**Point defects in crystals that contain sulfur, calculated maximum atomic spin moment and maximum gap near the Fermi level**

For 9 point defects in crystals that contain sulfur, the maximum atomic spin moment and maximum gap near the Fermi level were calculated with HSE06 in VASP 6.6.1. The values are given below. Prior to these calculations, all structures had been relaxed with rev-vdW-DF2.

| crystal | crystal structure | defect | max. spin moment of an atom (μB) | max. gap near the Fermi level (eV) |
|---|---|---|---|---|
| MoS2 | P6_3/mmc | Mo-on-S antisite, cell of 24 atoms | 2.13 | 1.097 |
| MoSeS | P6_3mc | Mo-on-S antisite, cell of 24 atoms | 2.12 | 0.842 |
| WMoSe2S2 | P-6m2 | Mo-on-Se antisite, cell of 24 atoms | 2.05 | 0.776 |
| In2SeS | P-6m2 | 12.5% P | 0.20 | 0.640 |
| W2SeS3 | P3m1 | W-on-S antisite (site 1 of 3), cell of 24 atoms | 1.82 | 0.618 |
| GeSnS4 | P-3m1 | P-doped, cell of 24 atoms | 0.28 | 0.453 |
| Ge4Se3S | Pm | 12.5% Al | 0.18 | 0.342 |
| PbS | P6_3mc | Sb-doped, cell of 36 atoms | 0.03 | 0.303 |
| WMoTe3S | P3m1 | Cl-doped, +2.4% biaxial strain in the (0001) plane, cell of 24 atoms | 1.03 | 0.292 |

A tendency is seen for the maximum atomic spin moment to be larger in crystals whose maximum gap near the Fermi level is larger. Against the tendency, the maximum atomic spin moment of In2SeS with 12.5% P is smaller than that of Cl-doped WMoTe3S (0.20 μB against 1.03 μB), although In2SeS with 12.5% P has the larger maximum gap near the Fermi level (0.640 eV against 0.292 eV). The Mo-on-S antisite in MoS2 has the largest maximum gap near the Fermi level (1.097 eV) and Cl-doped WMoTe3S the smallest maximum gap near the Fermi level (0.292 eV). Split by whether they contain molybdenum, the crystals give mean maximum gaps near the Fermi level of 0.752 eV (4 crystals) and 0.471 eV (the rest).